## Crystals of space group Imm2: minimum optical phonon frequency and band gap

Logged here are 6 crystals of space group Imm2 with their minimum optical phonon frequency and band gap, computed at the PBE level using the unnamed code.

```
crystal      min. optical phonon at Γ (cm⁻¹)  band gap (eV)
Si3Ge3N8                                 169           2.11
Al2GaSb3                                  59           0.71
Al2Ga3SbAs4                               52           0.37
GeSb2Te3Se                              -102           0.00
In5Sb4As                                  35           0.00
Hf3C3N8                                 -138           0.00
```

Band gap and minimum optical phonon frequency broadly go together here: a larger band gap usually comes with a higher minimum optical phonon frequency. In the table below, any negative phonon frequency is an imaginary one. Where one appears, the structure is not stable as it stands.